### Crystals of space group I4/mmm: minimum optical phonon frequency and mean nearest-neighbour distance

The minimum optical phonon frequency and mean nearest-neighbour distance in the following table were computed in UPET with PET-OMAD-S, for 10 crystals of space group I4/mmm.

```
crystal    min. optical phonon at Γ (cm⁻¹)  mean nearest-neighbour distance (Å)
Cu3BrCl2                            -79.32                                 2.44
Ba2Hg                                62.40                                 3.51
HfSi2                               183.60                                 2.66
LaRu2P2                              79.58                                 2.50
Al6Cu2Ru                            100.38                                 2.49
MgGe2SeS2                           -86.74                                 2.67
Ta2PtRu                             118.09                                 2.79
TaAl3                               168.03                                 2.71
Ta3NbC4                              75.63                                 2.22
ScZn2                               155.06                                 2.70
```

I don't see a clear connection between the minimum optical phonon frequency and the mean nearest-neighbour distance in these results. HfSi2 has the highest minimum optical phonon frequency in the table, 183.60 cm⁻¹, and MgGe2SeS2 the lowest, -86.74 cm⁻¹.

In the phonon table, a negative frequency stands for an imaginary one. It means the structure is not stable in this form.